### Crystals of space group P3m1 that contain arsenic compared by band gap and lattice parameter a

For 10 crystals of space group P3m1 that contain arsenic we have calculated the band gap and lattice parameter a with PBEsol, using ABINIT, and the results are collected in the following table. The mean atomic mass in the table is not a result of the calculations but follows directly from the formula.

```
crystal    band gap (eV)  mean atomic mass (u)  a (Å)
In4Sb2AsP           0.00                101.09  4.414
GaInSbAs            0.00                 95.31  4.294
Ga3SbAs2            0.00                 80.13  4.115
Ga4Sb2AsP           0.00                 78.54  4.116
Ga4SbAs2P           0.00                 72.68  4.034
AlB2Sb2As           0.55                 61.17  3.787
AlBSbAs             0.49                 58.62  3.820
Al4Sb2AsP           0.32                 57.17  4.135
Al2InAsP2           0.68                 50.94  4.001
B4Sb2AsP            0.19                 49.08  3.480
```

The lattice parameter a ranges from 3.480 Å for B4Sb2AsP up to 4.414 Å for In4Sb2AsP. In most cases, a crystal with a larger lattice parameter a also has a higher mean atomic mass, though this should be read as a tendency rather than a strict rule. Looking closely, Al4Sb2AsP and Ga4SbAs2P do not fit the pattern. The lattice parameter a is 4.135 Å for Al4Sb2AsP and 4.034 Å for Ga4SbAs2P, while the mean atomic mass is 57.17 u for Al4Sb2AsP and 72.68 u for Ga4SbAs2P, so the mean atomic mass of Al4Sb2AsP is lower. For the 3 crystals that contain boron, the mean lattice parameter a is 3.696 Å, and for all the others it is 4.158 Å.